We calculated the formation energy and mean nearest-neighbour distance of 12 crystals of three elements with PBEsol, running the calculations in VASP. The table gathers the results.

| crystal | formation energy (eV/atom) | mean nearest-neighbour distance (Å) |
|---|---|---|
| ZnSiSb2 (P3m1) | 0.1424 | 2.58 |
| LuMg6Sc (P-6m2) | -0.0215 | 3.16 |
| LiIn2Bi (Heusler) | -0.0999 | 3.24 |
| Ga2SbP (R3m) | -0.1801 | 2.43 |
| NaSnP (P6_3mc) | -0.3112 | 2.71 |
| CaAgPt4 (Cmmm) | -0.3923 | 2.68 |
| CaPCl (I4mm) | -0.8454 | 2.41 |
| Li4AsF (R-3m) | -1.2720 | 2.16 |
| Y2Al3N5 (R-3m) | -1.3535 | 2.16 |
| MnZn2O3 (Imm2) | -1.4199 | 1.98 |
| YCrO3 (Pnma) | -2.9079 | 2.02 |
| LaLuO3 (P-6m2) | -3.3164 | 2.29 |

Sort the rows by formation energy and the mean nearest-neighbour distance mostly climbs along with it, so a higher formation energy usually means a larger mean nearest-neighbour distance. The trend breaks for ZnSiSb2 and LiIn2Bi: ZnSiSb2 has a higher formation energy (0.1424 eV/atom, against -0.0999 eV/atom for LiIn2Bi), but the mean nearest-neighbour distance of ZnSiSb2 is smaller, at 2.58 Å against 3.24 Å. The same kind of deviation appears for Ga2SbP and CaAgPt4. Although Ga2SbP has the higher formation energy of the two (-0.1801 eV/atom versus -0.3923 eV/atom), its mean nearest-neighbour distance is smaller: 2.43 Å for Ga2SbP and 2.68 Å for CaAgPt4. If we take only the crystals that contain oxygen, there are 3 of them, and their mean formation energy is -2.5481 eV/atom. The remaining ones come to -0.4815 eV/atom. Of all the crystals listed, ZnSiSb2 has the highest formation energy and LaLuO3 the lowest formation energy, with 0.1424 eV/atom and -3.3164 eV/atom.